The table below collects the gap between filled and empty levels and maximum atomic spin moment of 6 point defects in crystals that contain fluorine, all of which were calculated at the PBEsol level with Quantum ESPRESSO.

| crystal | crystal structure | defect | gap between filled and empty levels (eV) | max. spin moment of an atom (μB) |
|---|---|---|---|---|
| PbF2 | R-3m | O-doped, −3% biaxial strain in the (111) plane, cell of 24 atoms | 0.0 | 0.448 |
| Rb2NiF6 | Fm-3m | 16.7% O | 0.0 | 0.642 |
| CrF3 | R-3c | 12.5% Zn | 0.0 | 2.294 |
| CaF2 | Pnma | Ca vacancy, cell of 23 atoms | 0.0 | 0.344 |
| LiMnF3 | R-3 | Pb-doped, cell of 40 atoms | 0.8 | 4.083 |
| K2TiF6 | P-3m1 | F interstitial, cell of 28 atoms | 0.8 | 0.356 |

The largest maximum atomic spin moment in the set belongs to Pb-doped LiMnF3 (4.083 μB), and the smallest to the Ca vacancy in CaF2 (0.344 μB). Across the table, the gap between filled and empty levels and the maximum atomic spin moment appear largely unrelated.